Point defects in crystals that contain nickel: calculated density of states near the Fermi level and change in volume per atom

The table lists density of states near the Fermi level and change in volume per atom for 7 point defects in crystals that contain nickel. All values were calculated with LDA in GPAW.

| crystal | crystal structure | defect | DOS within 0.4 eV of the Fermi level (states/eV per atom) | change in volume (%) |
|---|---|---|---|---|
| Al6CoNi | P-6m2 | 16.7% Zn | 0.214 | −1.4 |
| NiSi2 | fluorite | Mn-doped, cell of 24 atoms | 0.232 | −1.1 |
| NiAs2 | Pnnm | 25% Mn | 0.347 | −1.7 |
| CoNiPd2Ge4 | Pm | 25% Ga | 0.374 | −0.4 |
| NiSi | P2_13 | 25% Sn | 0.409 | 11.1 |
| AlNi | CsCl type | 25% Zn | 0.470 | −0.6 |
| Ni | fcc | 12.5% Zn | 1.284 | 2.0 |

The highest density of states near the Fermi level belongs to Ni with 12.5% Zn. The lowest belongs to Al6CoNi with 16.7% Zn. On the whole, the density of states near the Fermi level follows the change in volume per atom upward. The tendency does not hold for Al6CoNi with 16.7% Zn and NiAs2 with 25% Mn. Al6CoNi with 16.7% Zn has a larger change in volume per atom (−1.4 % vs. −1.7 %). Its density of states near the Fermi level is nonetheless lower (0.214 states/eV per atom vs. 0.347 states/eV per atom).